# Point defects in crystals that contain oxygen and their calculated gap between filled and empty levels and maximum atomic spin moment

For 12 point defects in crystals that contain oxygen, the gap between filled and empty levels and maximum atomic spin moment were obtained from AM05 calculations in VASP 6.6.1 and are collected in the following table. All calculations were performed on geometries previously relaxed with HSE06.

```json
[
  {"crystal": "Y2O3", "crystal structure": "C2/m", "defect": "Sn-doped, cell of 30 atoms", "gap between filled and empty levels (eV)": 0.07, "max. spin moment of an atom (μB)": 0.358},
  {"crystal": "BeO", "crystal structure": "P4_2/mnm", "defect": "As-doped, cell of 32 atoms", "gap between filled and empty levels (eV)": 0.37, "max. spin moment of an atom (μB)": 0.361},
  {"crystal": "ZrSiO4", "crystal structure": "I4_1/amd", "defect": "As-doped, cell of 48 atoms", "gap between filled and empty levels (eV)": 0.73, "max. spin moment of an atom (μB)": 0.366},
  {"crystal": "Lu2Si2O7", "crystal structure": "P4_12_12", "defect": "Si vacancy, cell of 43 atoms", "gap between filled and empty levels (eV)": 0.58, "max. spin moment of an atom (μB)": 0.720},
  {"crystal": "In2Ge2O7", "crystal structure": "C2/m", "defect": "Bi-doped, cell of 33 atoms", "gap between filled and empty levels (eV)": 0.00, "max. spin moment of an atom (μB)": 0.195},
  {"crystal": "CaAl2O4", "crystal structure": "P2_1/m", "defect": "Sn-doped, cell of 28 atoms", "gap between filled and empty levels (eV)": 0.00, "max. spin moment of an atom (μB)": 0.278},
  {"crystal": "HfO2", "crystal structure": "Pca2_1", "defect": "12.5% H", "gap between filled and empty levels (eV)": 0.00, "max. spin moment of an atom (μB)": 0.191},
  {"crystal": "MgWO4", "crystal structure": "P2/c", "defect": "P-doped, cell of 24 atoms", "gap between filled and empty levels (eV)": 0.38, "max. spin moment of an atom (μB)": 0.559},
  {"crystal": "LiO", "crystal structure": "P6_3/mmc", "defect": "Zn-doped, cell of 72 atoms", "gap between filled and empty levels (eV)": 0.00, "max. spin moment of an atom (μB)": 0.058},
  {"crystal": "LiNbO3", "crystal structure": "R3c", "defect": "In-doped, cell of 40 atoms", "gap between filled and empty levels (eV)": 0.20, "max. spin moment of an atom (μB)": 0.419},
  {"crystal": "Al2O3", "crystal structure": "R-3c", "defect": "Ag-doped, cell of 70 atoms", "gap between filled and empty levels (eV)": 0.60, "max. spin moment of an atom (μB)": 0.740},
  {"crystal": "MgO", "crystal structure": "rock salt", "defect": "3.7% Nb", "gap between filled and empty levels (eV)": 0.47, "max. spin moment of an atom (μB)": 2.202}
]
```

Crystals with a larger gap between filled and empty levels tend to have a larger maximum atomic spin moment as well. This tendency does not hold for As-doped ZrSiO4 and MgO with 3.7% Nb. Although As-doped ZrSiO4 has the larger gap between filled and empty levels of the two (0.73 eV against 0.47 eV), its maximum atomic spin moment, 0.366 μB, is smaller than that of MgO with 3.7% Nb, 2.202 μB.